## Elastic constant C33, c-axis lattice thermal conductivity at 300 K and shear modulus of crystals of space group P3m1

We calculated the elastic constant C33, c-axis lattice thermal conductivity at 300 K and shear modulus of 10 crystals of space group P3m1 with PBEsol, using the unnamed code. The results are collected in the table.

```
crystal       C33 (GPa)  c-axis lattice thermal conductivity at 300 K (W/(m K))  shear modulus (GPa)
Cd3HgTe2Se2       74.10                                                     1.4                13.75
Zn2Cd2Te3Se       90.72                                                     2.2                16.70
Cd2HgS3           94.84                                                     2.2                17.05
Mg2Zn2TeS3       106.10                                                     3.0                19.92
Ga4In2Sb3As3     108.40                                                    10.3                29.60
Zn3TeS2          124.18                                                     8.7                29.69
Ga3InSb2As2      119.59                                                    13.4                30.61
AlIn5As3P3       119.34                                                    13.8                31.17
Ga2In4As3P3      124.22                                                    11.2                31.95
Al2Ga4Sb3As3     118.92                                                    12.9                33.97
```

The shear modulus ranged from 13.75 GPa for Cd3HgTe2Se2 to 33.97 GPa for Al2Ga4Sb3As3. There was a general trend in the table for the shear modulus to be higher when the c-axis lattice thermal conductivity at 300 K was higher.

The trend did not hold for Ga3InSb2As2 and Ga2In4As3P3: Ga3InSb2As2 had the higher c-axis lattice thermal conductivity at 300 K (13.4 W/(m K), against 11.2 W/(m K) for Ga2In4As3P3), but its shear modulus, 30.61 GPa, was lower than that of Ga2In4As3P3, 31.95 GPa. The 3 crystals that contain cadmium had a mean shear modulus of 15.83 GPa, the others one of 29.56 GPa.